I ran PBEsol calculations in VASP 6.6.1 on 11 crystals of space group Cmcm, and the table below collects their formation energy and mean nearest-neighbour distance. Unlike the other columns, the mean atomic mass follows from the formula alone.

| crystal | formation energy (eV/atom) | mean nearest-neighbour distance (Å) | mean atomic mass (u) |
|---|---|---|---|
| CoHO2 | −1.1312 | 1.55 | 23.0 |
| NiC | 0.5384 | 1.69 | 35.4 |
| Ti2NbN3 | −1.7125 | 2.10 | 38.4 |
| MgZn2 | −0.0522 | 2.66 | 51.7 |
| ScGe | −0.9039 | 2.67 | 58.8 |
| Ca4BiAsO | −1.6544 | 2.64 | 65.7 |
| ZrGe2 | −0.6979 | 2.67 | 78.8 |
| WB | −0.4093 | 2.09 | 97.3 |
| Hf3AlC | −0.6416 | 2.38 | 114.9 |
| BaPd | −0.5111 | 3.02 | 121.9 |
| InPbI3 | −0.7117 | 3.23 | 140.5 |

The largest mean nearest-neighbour distance in the table belongs to InPbI3, at 3.23 Å, and the smallest to CoHO2, at 1.55 Å. Crystals with a larger mean nearest-neighbour distance mostly have a higher mean atomic mass as well, though not in every case. MgZn2 and WB do not fit the tendency. With 2.66 Å against 2.09 Å, MgZn2 has the larger mean nearest-neighbour distance, while its mean atomic mass of 51.7 u is lower than the 97.3 u of WB. With mean nearest-neighbour distances of 2.10 Å and 2.09 Å, Ti2NbN3 and WB are almost alike. Their mean atomic masses, 38.4 u and 97.3 u, are not.